Results on distance to the site's neighbours and maximum gap near the Fermi level for point defects in crystals that contain sulfur

The following table gives calculated values for 19 point defects in crystals that contain sulfur. The distance to the site's neighbours and maximum gap near the Fermi level were computed with PBE, and all runs were performed with the unnamed plane-wave code.

```
crystal       crystal structure                                                              defect  mean distance to neighbours (Å)  max. gap near the Fermi level (eV)
MgS                   rock salt                                          Se-doped, cell of 54 atoms                           2.6794                               2.685
WS2                           –                                   Mo-doped, sheet, cell of 36 atoms                           2.4201                               1.750
Mg4ZnHgSe2S4                 Cm                                           N-doped, cell of 24 atoms                           2.0234                               1.536
WMoSe2S2                      –                                   As-doped, sheet, cell of 36 atoms                           2.5783                               1.513
Zn3CdS4                    P3m1                                          Ga-doped, cell of 32 atoms                           2.4527                               1.427
MoS2                          –                                   Nb-doped, sheet, cell of 36 atoms                           2.4597                               1.422
Zn2SeS                     P3m1  Br-doped, +1% biaxial strain in the (0001) plane, cell of 36 atoms                           2.7155                               1.326
AuPS4                       I-4                                          Cd-doped, cell of 24 atoms                           2.5749                               1.254
MgHgS2                    P-4m2                                          Zn-doped, cell of 32 atoms                           2.3819                               1.203
Mo3Se2S4                      –                                    I-doped, sheet, cell of 27 atoms                           2.8761                               1.116
GeS                           –                                                     6.25% Sb, sheet                           2.8256                               1.040
HgS                      P3_221                                           I-doped, cell of 24 atoms                           2.8823                               0.979
CdS                      P6_3mc                                                             4.17% B                           1.9987                               0.783
KCrP2S7                      C2                                                            14.3% As                           2.2919                               0.743
NbAu3Se3S                   R3m                                           W-doped, cell of 32 atoms                           2.4272                               0.383
Ag4SO                     P-43m                                           F-doped, cell of 24 atoms                           2.2802                               0.301
Ge4Te3S                      Cm                                                            4.17% Ga                           2.5430                               0.264
Rb4Ni3Pd3S8                  C2                                          Cr-doped, cell of 36 atoms                           2.3736                               0.260
Ca2CdHgS4                  P3m1                                                             6.25% P                           2.6788                               0.234
```

Within this set of crystals, the maximum gap near the Fermi level gives no reliable indication of the distance to the site's neighbours. Taking separately the 3 crystals that contain magnesium, one obtains a mean maximum gap near the Fermi level of 1.808 eV. The other crystals give a mean of 0.925 eV.